## Crystals that contain tantalum: formation energy, minimum direct gap and volume per atom

This table holds calculated values of the formation energy, minimum direct gap and volume per atom for 8 crystals that contain tantalum. All calculations used RPBE and were run in SIESTA 5.4.2.

| crystal | structure | formation energy (eV/atom) | minimum direct gap (eV) | volume per atom (Å³) |
|---|---|---|---|---|
| LiTaO3 | R3c | -2.6412 | 3.682 | 11.2 |
| TaIrO4 | P2_1/c | -1.7806 | 0.404 | 11.8 |
| K2TaNbO6 | P4/mmm | -2.5892 | 1.818 | 13.3 |
| K2TaNbO6 | R3m | -2.5287 | 2.398 | 13.6 |
| Ta3SbO10 | Pmm2 | -2.2158 | 1.101 | 14.5 |
| Ta2O5 | I4/mmm | -2.6666 | 1.607 | 19.4 |
| TaNbTl6O8 | Amm2 | -1.6183 | 1.368 | 22.6 |
| TaPb2BiS6 | C2/m | -0.6087 | 0.710 | 26.3 |

At the top of the range in formation energy sits TaPb2BiS6 with -0.6087 eV/atom, and at the bottom Ta2O5 with -2.6666 eV/atom. In most cases, the crystal with the higher formation energy has the smaller minimum direct gap. Compare K2TaNbO6 (R3m) and Ta2O5: K2TaNbO6 (R3m) has a higher formation energy, -2.5287 eV/atom against -2.6666 eV/atom, and still its minimum direct gap of 2.398 eV is larger than the 1.607 eV of Ta2O5. Compare LiTaO3 (formation energy -2.6412 eV/atom, minimum direct gap 3.682 eV) with Ta2O5 (formation energy -2.6666 eV/atom, minimum direct gap 1.607 eV): close in the first, clearly apart in the second.